### Point defects in crystals that contain silicon: distance to the site's neighbours, change in volume per atom and maximum gap near the Fermi level

Here are 11 point defects in crystals that contain silicon, each with its distance to the site's neighbours, change in volume per atom and maximum gap near the Fermi level as calculated with PBE in VASP.

\begin{tabular}{lrrrrr}
\hline
crystal & crystal structure & defect & mean distance to neighbours (Å) & change in volume (\%) & max. gap near the Fermi level (eV) \\
\hline
ZnSiN2 & Pna2\_1 & B-doped, cell of 32 atoms & 1.6120 & -2.223 & 3.07 \\
SiGe & Imm2 & As-doped, −1.2\% biaxial strain in the (110) plane, cell of 32 atoms & 2.4512 & 0.381 & 0.40 \\
BaSi2 & Pnma & As-doped, cell of 24 atoms & 2.4752 & -0.243 & 0.76 \\
Y2Si3N4O3 & P-42\_1m & Ge-doped, cell of 48 atoms & 1.8451 & 1.010 & 2.83 \\
SiC & zinc blende & In-doped, cell of 32 atoms & 2.1510 & 3.136 & 1.38 \\
Si3SnO8 & P2/m & 6.25\% N & 1.9604 & 0.910 & 1.94 \\
Mg4SiGeO8 & P3m1 & Sn-doped, cell of 28 atoms & 2.4332 & 7.937 & 1.41 \\
Si5GeN8 & R-3m & Ce-doped, cell of 56 atoms & 2.1247 & 3.636 & 1.72 \\
MgSiO3 & R32 & Ga-doped, cell of 40 atoms & 2.0111 & 2.204 & 4.51 \\
Hf3Si3N8 & R3 & 12.5\% C & 1.9044 & 2.205 & 1.03 \\
Hf2SiGeO8 & I-4 & 6.25\% N & 1.8290 & 0.856 & 2.85 \\
\hline
\end{tabular}

On the whole, the distance to the site's neighbours drops as the maximum gap near the Fermi level rises, though not in every case. Compare Ce-doped Si5GeN8 and Hf3Si3N8 with 12.5% C. The maximum gap near the Fermi level is 1.72 eV for Ce-doped Si5GeN8 and 1.03 eV for Hf3Si3N8 with 12.5% C, so Ce-doped Si5GeN8 has the larger maximum gap near the Fermi level. Still, its distance to the site's neighbours of 2.1247 Å is larger than the 1.9044 Å of Hf3Si3N8 with 12.5% C. By distance to the site's neighbours, As-doped BaSi2 comes out on top with 2.4752 Å and B-doped ZnSiN2 at the bottom with 1.6120 Å. The 4 crystals that contain nitrogen have a mean distance to the site's neighbours of 1.8716 Å, the rest one of 2.1873 Å.